We report here the maximum atomic spin moment, formation energy and volume per atom of 13 crystals of space group P4_2nm, as calculated at the PBE+U level in VASP. Mean atomic masses were computed from the chemical formulae and do not depend on the calculations.

| crystal | mean atomic mass (u) | max. spin moment of an atom (μB) | formation energy (eV/atom) | volume per atom (Å³) |
|---|---|---|---|---|
| MnAlAgF6 | 33.75 | 4.69 | -2.958 | 13.4 |
| CrFeTeO6 | 36.83 | 4.32 | -1.830 | 11.1 |
| MnNiAgF6 | 37.28 | 4.31 | -2.248 | 13.3 |
| MnFeSbO6 | 36.50 | 4.31 | -1.817 | 10.9 |
| VFeSnO6 | 35.72 | 4.30 | -2.004 | 11.2 |
| VMnFeO6 | 28.64 | 4.27 | -1.931 | 10.2 |
| VFeRuO6 | 33.76 | 4.21 | -1.837 | 10.6 |
| NaMnCoF6 | 27.87 | 3.88 | -2.693 | 12.7 |
| VMnBiO6 | 45.65 | 3.83 | -1.871 | 12.2 |
| MnCrSnO6 | 35.74 | 3.15 | -1.928 | 10.8 |
| LiCrCuF6 | 26.27 | 2.90 | -2.672 | 11.3 |
| VCrBiO6 | 45.32 | 2.89 | -1.995 | 11.7 |
| ZnCoNiF6 | 33.00 | 2.79 | -2.442 | 11.9 |

At 13.4 Å³, the volume per atom of MnAlAgF6 is the largest in the set. The smallest value, 10.2 Å³, belongs to VMnFeO6. In general, the formation energy tends to be lower where the volume per atom is larger.

CrFeTeO6 and VMnFeO6 depart from this pattern: with 11.1 Å³ against 10.2 Å³, CrFeTeO6 has the larger volume per atom, yet its formation energy of -1.830 eV/atom is higher than the -1.931 eV/atom found for VMnFeO6. VMnBiO6 and VFeSnO6 likewise run against the trend, since VMnBiO6 has the larger volume per atom (12.2 Å³ against 11.2 Å³) but a higher formation energy (-1.871 eV/atom against -2.004 eV/atom). The mean volume per atom is 12.5 Å³ for the 5 crystals that contain fluorine and 11.1 Å³ for those that do not.